Computed mean nearest-neighbour distance and surface energy for films that contain sodium

The table below lists the mean nearest-neighbour distance and surface energy of 20 films that contain sodium, all calculated with PET-MAD-S 1.6 in UPET 0.3.1.

```
crystal,crystal structure,film,mean nearest-neighbour distance (Å),surface energy (J/m²)
Na2Mg2SbAs(110),Pmma,4.5 Å,2.6920,0.51
Na2PS3(110),C2/m,5.6 Å,2.2797,0.21
NaZnSb(100),P4/nmm,6.6 Å,2.8103,0.44
NaBr(110),rock salt,10.6 Å,2.9017,0.33
ThNa2F6(10-10),P-62m,15.6 Å,2.2494,0.37
NaBi(110),P4/mmm,19.2 Å,3.2930,0.25
Na2BrF(110),P4/mmm,5.6 Å,2.4516,0.03
NaIO4(001),I4_1/a,11.7 Å,1.8999,0.26
Na3AsS4(001),I-43m,7.0 Å,2.4221,0.30
NaInSe2(11-20),R-3m,6.0 Å,2.6914,0.53
Na3In2CoO6(010),C2/m,9.4 Å,2.0838,1.51
NaSnP(11-20),P6_3mc,3.8 Å,2.5798,0.59
Na3YCl6(11-20),R-3,7.0 Å,2.5858,0.30
NaVO3(001),C2/c,11.1 Å,1.8086,0.56
NaBiS2(010),Fdd2,8.7 Å,2.6540,0.30
NaTl(001),Fd-3m,15.0 Å,3.2488,0.42
NaNbSeS(11-20),P-6m2,6.8 Å,2.5572,1.11
NaZn2Ga2(100),I4/mmm,7.9 Å,2.6176,0.75
NaCo2AgO4(010),C2/m,7.2 Å,1.9627,1.77
NaNO2(010),Imm2,13.6 Å,1.5340,0.42
```

Knowing the surface energy of a crystal in this set tells you little about its mean nearest-neighbour distance. Splitting the table, the 5 entries that contain oxygen come out at a mean surface energy of 0.90 J/m², compared with 0.43 J/m² for the remainder.